The table below lists the band gap and mean nearest-neighbour distance of 8 films with (111) faces that contain fluorine. All values were calculated with PBE in GPAW 26.7.0.

```
crystal        crystal structure                              film  band gap (eV)  mean nearest-neighbour distance (Å)
SrF2(111)               fluorite                            13.5 Å           6.30                                 2.52
Si3F(111)                      –  10 Å, H-capped, F at the surface           0.92                                 2.00
BaF2(111)               fluorite                             7.2 Å           6.01                                 2.65
PbF2(111)               fluorite                             3.5 Å           3.52                                 2.58
CdF2(111)               fluorite                             9.5 Å           3.09                                 2.37
Sn3F(111)                      –  12 Å, H-capped, F at the surface           0.00                                 2.40
Sr3Cl2F4(111)                  –           10 Å, Cl at the surface           5.37                                 2.61
Si4F(111)                      –  13 Å, H-capped, F at the surface           0.84                                 2.07
```

When we compare mean nearest-neighbour distance and band gap, we find that the two tend to rise together: a larger mean nearest-neighbour distance mostly goes with a larger band gap. The tendency does not hold for every pair. Compare Sn3F(111) and Si3F(111): Sn3F(111) has the larger mean nearest-neighbour distance (2.40 Å against 2.00 Å), while its band gap is smaller (0.00 eV against 0.92 eV). The same kind of deviation appears for Sr3Cl2F4(111) and SrF2(111). The mean nearest-neighbour distance is larger for Sr3Cl2F4(111) (2.61 Å) than for SrF2(111) (2.52 Å), and yet Sr3Cl2F4(111) has the smaller band gap, 5.37 eV compared with 6.30 eV. The mean nearest-neighbour distance ranges from 2.00 Å for Si3F(111) to 2.65 Å for BaF2(111).